# Crystals that contain zinc and their degree of spin polarisation near the Fermi level and mean nearest-neighbour distance

This update covers 14 crystals that contain zinc, with the degree of spin polarisation near the Fermi level and mean nearest-neighbour distance of each calculated with r2SCAN in VASP.

| crystal | structure | degree of spin polarisation (%) | mean nearest-neighbour distance (Å) |
|---|---|---|---|
| Ba2ZnOsO6 | Fm-3m | 100 | 2.14 |
| Mn2Zn4FePt | Pmmm | 40 | 2.66 |
| ZnCuO2 | I4_1/amd | 98 | 2.05 |
| Zn2FeSi | Heusler | 23 | 2.60 |
| ZnFe6Si | R-3m | 60 | 2.44 |
| ZnCuSi2O6 | R3 | 100 | 1.81 |
| Zn2Ni5Cu | I4/mmm | 55 | 2.50 |
| V3Zn | Cu3Au type | 10 | 2.67 |
| Zn2CdCuO4 | P3m1 | 96 | 1.99 |
| ZnFe5 | Cmmm | 39 | 2.47 |
| Zn3Cu2O5 | Imm2 | 89 | 1.95 |
| ZnNiPd2 | P4/mmm | 65 | 2.59 |
| NdZn2Si2 | I4/mmm | 55 | 2.59 |
| ZnCuO2 | I-42d | 93 | 1.96 |

For the 6 crystals that contain oxygen, the degree of spin polarisation near the Fermi level comes to 96 % on average, against 43 % for the remaining ones. Where the degree of spin polarisation near the Fermi level is higher, the mean nearest-neighbour distance is usually smaller.

Compare Ba2ZnOsO6 with Zn3Cu2O5. The degree of spin polarisation near the Fermi level is higher for Ba2ZnOsO6 (100 % against 89 %), but the mean nearest-neighbour distance of Ba2ZnOsO6 is larger (2.14 Å against 1.95 Å). The same happens with ZnNiPd2 and ZnFe5. At 65 %, ZnNiPd2 has the higher degree of spin polarisation near the Fermi level (39 % for ZnFe5), and still its mean nearest-neighbour distance of 2.59 Å is larger than the 2.47 Å found for ZnFe5.